**Table of band gap, ionisation energy and electron affinity for films that contain oxygen**

I ran vdW-DF-C09 calculations in SIESTA for 6 films that contain oxygen. The table gives their band gap, ionisation energy and electron affinity. The structures were not relaxed with the method used here. That step was done with HSE06.

| crystal | crystal structure | film | band gap (eV) | ionisation energy (eV) | electron affinity (eV) |
|---|---|---|---|---|---|
| TiO2(110) | Pbcn | 10.5 Å | 2.658 | 7.16 | 4.50 |
| La2MgHfO6(11-20) | R-3 | 5.7 Å | 3.783 | 5.42 | 1.64 |
| CaWO4(101) | I4_1/a | 4.7 Å | 5.067 | 6.97 | 1.90 |
| Ca2PtO4(100) | Pbam | 5.7 Å | 0.443 | 3.70 | 3.26 |
| ZnGeO3(100) | Pnma | 10.1 Å | 1.632 | 6.47 | 4.84 |
| Ba4P2O(110) | Cmce | 16.2 Å | 1.310 | 1.81 | 0.50 |

The largest band gap belongs to CaWO4(101), with 5.067 eV. The smallest belongs to Ca2PtO4(100), with 0.443 eV. Crystals with a higher ionisation energy mostly have a larger band gap as well. It is a tendency, not a strict rule. TiO2(110) and La2MgHfO6(11-20) go against this. TiO2(110) has the higher ionisation energy, 7.16 eV against 5.42 eV. Yet its band gap is smaller, 2.658 eV against 3.783 eV.